Here we look at 11 crystals of two elements. Their elastic constant C44 and shear modulus, given in the table, come from calculations with PET-OMat-S carried out in UPET 0.3.1. The mean atomic mass is simply obtained from the formula of each crystal, not from the calculations.

```
crystal             mean atomic mass (u)  C44 (GPa)  shear modulus (GPa)
SnO2 (R32)                          50.2       11.7                 8.90
PtSe (P4_2/mmc)                    137.0       24.6                26.46
Zr2Pd (I4/mmm)                      96.3       53.0                41.46
Ta2Ag (I4/mcm)                     156.6        6.5                24.59
TiAs (NiAs type)                    61.4      106.1                53.65
CuRh (CsCl type)                    83.2      117.0                35.86
Cu6Pt (R-3m)                        82.3       47.0                57.14
Co3Ni (Cu3Au type)                  58.9      140.3                95.70
ZnAu5 (R32)                        175.0       18.8                17.33
Ta8Co (I4/mmm)                     167.4       46.0                48.87
NbSi2 (P6_422)                      49.7      117.0               122.78
```

As a rule, though not without exceptions, a higher shear modulus goes together with a higher elastic constant C44 in this table. One exception is Cu6Pt compared with CuRh. Its shear modulus of 57.14 GPa exceeds the 35.86 GPa of CuRh, while its elastic constant C44 of 47.0 GPa is lower than the 117.0 GPa of CuRh. The elastic constant C44 is highest for Co3Ni, at 140.3 GPa, and lowest for Ta2Ag, at 6.5 GPa.